## Films that contain silver, ionisation energy and band gap

The table lists ionisation energy and band gap for 6 films that contain silver, all computed with LDA in GPAW. Geometries come from an earlier relaxation with r2SCAN.

| crystal | crystal structure | film | ionisation energy (eV) | band gap (eV) |
|---|---|---|---|---|
| Zn2AgBO4(100) | I-42m | 4.7 Å | 6.61 | 1.09 |
| AgGaS2(110) | I-42d | 4.1 Å | 6.52 | 2.40 |
| AgCl(001) | rock salt | 16.3 Å | 5.77 | 0.72 |
| BaAg2SnS4(010) | I222 | 10.7 Å | 5.61 | 1.14 |
| AgSbSe(010) | Pnma | 6.4 Å | 5.15 | 0.71 |
| Ag4TeSe(010) | Pc | 8.7 Å | 5.11 | 0.53 |

At 6.61 eV, the ionisation energy of Zn2AgBO4(100) is the highest here. The ionisation energy of Ag4TeSe(010), 5.11 eV, is the lowest. A higher ionisation energy usually goes with a larger band gap. Compare Zn2AgBO4(100) and AgGaS2(110): the ionisation energy of Zn2AgBO4(100) is higher (6.61 eV against 6.52 eV), while its band gap is smaller (1.09 eV against 2.40 eV).